# Calculated defect formation energy and maximum shift of a host atom: gallium interstitials

This table gives calculated values of the defect formation energy and maximum shift of a host atom for 15 gallium interstitials. All values come from PBEsol calculations run in the unnamed plane-wave code.

| crystal | crystal structure | defect | defect formation energy (eV) | max. shift of a host atom (Å) |
|---|---|---|---|---|
| LuGaO3 | C2/m | Ga interstitial, cell of 31 atoms | 2.640 | 1.31 |
| Al2Ga4P5N | C2 | Ga interstitial, cell of 37 atoms | 2.737 | 0.28 |
| Ga2In2Te5S | Cm | Ga interstitial, cell of 31 atoms | 0.727 | 0.92 |
| Ga3Pt2 | P-3m1 | Ga interstitial, cell of 31 atoms | 2.415 | 0.30 |
| LaGa3Pd2 | P6/mmm | Ga interstitial, cell of 37 atoms | 1.317 | 1.17 |
| GaIn4Sb5 | R3m | Ga interstitial, cell of 31 atoms | 1.098 | 2.68 |
| Ga5PN4 | R3m | Ga interstitial, cell of 31 atoms | 3.957 | 1.51 |
| Al5Ga3AsP7 | R3m | Ga interstitial, cell of 49 atoms | 2.916 | 0.24 |
| ScGaIn2O6 | R3 | Ga interstitial, cell of 41 atoms | 4.179 | 0.47 |
| Sc2GaInO6 | R3 | Ga interstitial, cell of 41 atoms | 5.275 | 1.59 |
| Sr2AlGa3Au4 | P-4m2 | Ga interstitial, cell of 31 atoms | 1.323 | 2.29 |
| GaMo4Se4S4 | Cm | Ga interstitial, cell of 27 atoms | 1.872 | 0.33 |
| Al2GaInN4 | Cm | Ga interstitial, cell of 33 atoms | 6.859 | 0.69 |
| Al4GaInN6 | Cm | Ga interstitial, cell of 25 atoms | 7.876 | 1.18 |
| GaP | C2/m | Ga interstitial, −1% biaxial strain in the (11-20) plane, cell of 37 atoms | 2.714 | 0.20 |

The defect formation energy does not follow the maximum shift of a host atom in any clear way here. The Ga interstitial in LaGa3Pd2 (maximum shift of a host atom 1.17 Å, defect formation energy 1.317 eV) and the Ga interstitial in Al4GaInN6 (maximum shift of a host atom 1.18 Å, defect formation energy 7.876 eV) show that two crystals with nearly equal maximum shift of a host atom can differ clearly in defect formation energy. Of all crystals in the table, the Ga interstitial in GaIn4Sb5 has the largest maximum shift of a host atom (2.68 Å), and the Ga interstitial in GaP has the smallest maximum shift of a host atom (0.20 Å).

The defect energies are for neutral defects, with atoms exchanged with the pure elements.